The table gives calculated values for 7 crystals of space group Pnnm. It shows the lattice parameter c, lattice parameter b and volume per atom. We used rev-vdW-DF2 in CP2K 2026.2 for all of them.

| crystal | c (Å) | b (Å) | volume per atom (Å³) |
|---|---|---|---|
| NiSb2 | 3.8949 | 6.424 | 22.1 |
| NiAs2 | 3.5772 | 5.854 | 16.8 |
| RuBi2 | 3.4001 | 7.053 | 25.2 |
| RuSb2 | 3.2613 | 6.794 | 22.4 |
| PtGe2 | 3.0228 | 6.302 | 18.5 |
| FeAs2 | 2.9007 | 6.015 | 15.5 |
| PtSi2 | 2.8504 | 6.071 | 16.2 |

In the table, the volume per atom ranges from 15.5 Å³ for FeAs2 to 25.2 Å³ for RuBi2. So RuBi2 has the largest volume per atom and FeAs2 the smallest volume per atom. Crystals with a larger volume per atom mostly have a larger lattice parameter b as well. This is a trend, not a strict rule. NiAs2 and FeAs2 go against this trend. The volume per atom of NiAs2 is larger (16.8 Å³ against 15.5 Å³). But its lattice parameter b is smaller (5.854 Å against 6.015 Å).